Crystals of three elements: net spin moments per atom

Using r2SCAN in GPAW, we calculated the net spin moments per atom of 8 crystals of three elements, and the results are listed below. Unlike the other columns, the mean atomic mass comes straight from the formula rather than from the calculations.

```
crystal           mean atomic mass (u)  net moment per atom (μB)
VBO3 (R-3c)                         22                       0.0
Cu3Si4O12 (Im-3)                    26                       0.1
Ti3VS8 (Immm)                       38                       0.1
Li6VBr8 (Fm-3m)                     49                       0.2
NbCrN2 (P3m1)                       43                       0.4
FeGePb (Pbcm)                      112                       0.8
Mn2CoPt (P4/mmm)                    91                       2.3
Fe6CoPt (P4/mmm)                    74                       2.4
```

Crystals with a larger net spin moment per atom tend to have a higher mean atomic mass as well, though there are exceptions. Exceptions exist. Take Fe6CoPt: its net spin moment per atom, 2.4 μB, is larger than that of FeGePb, 0.8 μB. Yet its mean atomic mass, 74 u, is lower than that of FeGePb, 112 u. At the top end of the net spin moment per atom range sits Fe6CoPt with 2.4 μB, and at the bottom end sits VBO3 with 0.0 μB.